The following table collects the energy above the bulk, work function, mean nearest-neighbour distance and layer spacing for 7 sheets that contain titanium. Every entry comes from a calculation with r2SCAN+D3(BJ) in VASP.

| crystal | form | energy above the bulk (J/m²) | work function (eV) | mean nearest-neighbour distance (Å) | layer spacing (Å) |
|---|---|---|---|---|---|
| TiSeS | 2 layers | 0.43 | 5.571 | 2.4583 | 5.928 |
| TiSe2 | 5 layers | 0.43 | 5.462 | 2.5467 | 6.058 |
| TiSnSe3S | 2 layers | 0.33 | 6.029 | 2.5331 | 6.124 |
| TiTe2 | 3 layers | 0.45 | 4.972 | 2.7636 | 6.658 |
| TiClO | 2 layers | 0.30 | 5.147 | 2.1226 | 7.573 |
| Ti2PTe2 | 2 layers | 0.44 | 5.016 | 2.5921 | 9.652 |
| TiNbSe | 2 layers | 0.70 | 4.391 | 2.6509 | 9.770 |

Here the two properties run against each other: where the work function is larger, the layer spacing is usually smaller. Compare TiSnSe3S and TiSeS. TiSnSe3S has the larger work function, 6.029 eV against 5.571 eV. But its layer spacing, 6.124 Å, is larger than the 5.928 Å of TiSeS.